# Calculated density, band gap and volume per atom of crystals with the rock-salt structure

We report here the density, band gap and volume per atom of 7 crystals with the rock-salt structure. Each value comes from an RPBE calculation run in VASP.

```
crystal  density (g/cm³)  band gap (eV)  volume per atom (Å³)
PbS                  7.1            0.7                 28.10
InP                  5.6            0.0                 21.76
MgS                  2.6            3.0                 18.31
SrO                  4.7            3.4                 18.25
NbCu                 7.5            0.0                 17.21
NaH                  1.3            3.9                 14.95
NbC                  7.6            0.0                 11.45
```

There is a general tendency for the band gap to be smaller in crystals whose density is higher. Not every pair follows the rule. For PbS the density is 7.1 g/cm³ and for InP it is 5.6 g/cm³, yet the band gap of PbS (0.7 eV) is larger than that of InP (0.0 eV).